### Crystals of space group Pm-3m: calculated mean nearest-neighbour distance, formation energy and density

Calculated with PET-OMat-S in UPET, the mean nearest-neighbour distance, formation energy and density of 13 crystals of space group Pm-3m are collected in the table below.

```
crystal,mean nearest-neighbour distance (Å),formation energy (eV/atom),density (g/cm³)
Al8Pt5Ru3,2.628,-0.8997,11.0
ZnBi3N,2.680,0.5757,9.7
Lu4Se3S,2.786,-1.6338,9.3
Zr3HfN4,2.290,-1.8123,8.8
YPd3B,2.338,-0.6208,8.6
Fe3NiN,2.041,-0.0734,7.5
Ag3SbTe4,2.991,0.0558,7.4
Zr3NbN4,2.279,-1.5885,7.4
ScCo3C,2.061,-0.3107,7.0
Sn3PbTe4,3.227,-0.3217,6.6
MnSn3Te4,3.140,-0.1936,6.2
Ce3GaBr3,3.028,-1.2735,5.5
Na3SI,2.884,-1.1628,2.5
```

Across these crystals, formation energy shows no clear dependence on mean nearest-neighbour distance. Of all entries, ZnBi3N has the highest formation energy at 0.5757 eV/atom, while Zr3HfN4 has the lowest at −1.8123 eV/atom.